**Crystals that contain nickel, calculated Fermi velocity and maximum zone-centre phonon frequency without LO shift**

This table holds calculated Fermi velocity and maximum zone-centre phonon frequency without LO shift for 18 crystals that contain nickel. The method was PBE, and the program was VASP 6.6.1.

```
crystal,structure,mean Fermi velocity (×10⁵ m/s),"max. phonon at Γ, no LO shift (cm⁻¹)"
NiCuTe2,P-3m1,6.05,176
Fe2NiPt,Cmmm,4.22,273
Ni2CuSn,F-43m,5.98,212
AlNiCu,Imm2,6.20,298
NiPt3,Cu3Au type,2.86,199
MnGaNi2,Heusler,4.22,246
CoNiAs2,P-3m1,4.37,285
Al2NiCu,Heusler,10.09,302
NiGe,CsCl type,6.29,133
NiH,rock salt,4.07,525
MnCoNiSi,F-43m,2.93,288
AlNi2Mo,Heusler,3.08,295
NiRu,CsCl type,4.05,225
Ni2Pd,P-3m1,2.49,255
CoNiB2,P4/mmm,4.22,440
NiRuGe2,P4/mmm,3.92,245
NiIrW2,Pmm2,4.21,221
LiGa2Ni,Heusler,8.98,402
```

Sorting by maximum zone-centre phonon frequency without LO shift does not sort the Fermi velocity in any clear way. AlNiCu and AlNi2Mo have nearly the same maximum zone-centre phonon frequency without LO shift, 298 cm⁻¹ and 295 cm⁻¹. Their Fermi velocity differs clearly: 6.20 ×10⁵ m/s against 3.08 ×10⁵ m/s.